Calculated density of states near the Fermi level, mean nearest-neighbour distance, surface energy and work function of films with (110) faces that contain germanium

Using the unnamed code, we computed the density of states near the Fermi level, mean nearest-neighbour distance, surface energy and work function of 10 films with (110) faces that contain germanium at the PBE level. The results are listed in the table.

| crystal | crystal structure | film | DOS within 0.2 eV of the Fermi level (states/eV per atom) | mean nearest-neighbour distance (Å) | surface energy (J/m²) | work function (eV) |
|---|---|---|---|---|---|---|
| Si2GeSn(110) | P4/mmm | 10.9 Å | 0.4 | 2.6395 | 0.3 | 4.400 |
| HfTiSi2Ge2(110) | F222 | 8.7 Å | 0.5 | 2.5905 | 1.8 | 4.006 |
| Ti2SiGe(110) | P2/m | 6.8 Å | 0.8 | 2.5903 | 1.2 | 4.253 |
| MoSiGe(110) | I4mm | 11.6 Å | 0.6 | 2.5805 | 1.9 | 4.175 |
| ZrTiSi2Ge2(110) | F222 | 4.4 Å | 0.5 | 2.5661 | 1.2 | 4.273 |
| W2MoSi4Ge2(110) | Imm2 | 9.3 Å | 0.5 | 2.5516 | 2.2 | 4.607 |
| VSiGe(110) | F222 | 6.1 Å | 0.6 | 2.4514 | 1.4 | 4.496 |
| TiNiGe2(110) | Pmn2_1 | 9.8 Å | 0.7 | 2.4460 | 0.7 | 4.452 |
| Ti3CoPd2Ge3(110) | Amm2 | 3.5 Å | 0.9 | 2.4216 | 1.7 | 4.170 |
| Pd4Pt2Si2Ge(110) | Amm2 | 6.9 Å | 0.3 | 2.3923 | 1.3 | 4.707 |

Within this set, the work function and the surface energy show no clear relation to each other. The surface energy ranges from 0.3 J/m² for Si2GeSn(110) to 2.2 J/m² for W2MoSi4Ge2(110).